## Elastic constant C11, band gap and elastic constant C33: results for crystals that contain sulfur

Calculations with PBEsol in the unnamed plane-wave code gave elastic constant C11, band gap and elastic constant C33 for 8 crystals that contain sulfur, as tabulated below.

| crystal | C11 (GPa) | band gap (eV) | C33 (GPa) |
|---|---|---|---|
| Hf2Ni3S2 (R-3m) | 224 | 0.0 | 288.4 |
| Sc2Ni3S2 (R-3m) | 175 | 0.0 | 170.4 |
| GaAg2BS4 (I-4) | 115 | 1.6 | 101.3 |
| Mg8Te3Se4S (R-3m) | 111 | 0.6 | 109.8 |
| Sr6SiSN2 (P4/mmm) | 106 | 0.2 | 109.0 |
| MgPb2SeS2 (P-3m1) | 94 | 0.2 | 99.4 |
| MgCd5SeS5 (P31m) | 82 | 1.3 | 90.8 |
| AgSbS2 (R3m) | 81 | 0.4 | 148.7 |

The table shows a tendency for elastic constant C33 to be lower where band gap is larger. The tendency does not hold for Mg8Te3Se4S and MgPb2SeS2. With band gap values of 0.6 eV and 0.2 eV, the elastic constant C33 of Mg8Te3Se4S is higher: 109.8 GPa against 99.4 GPa.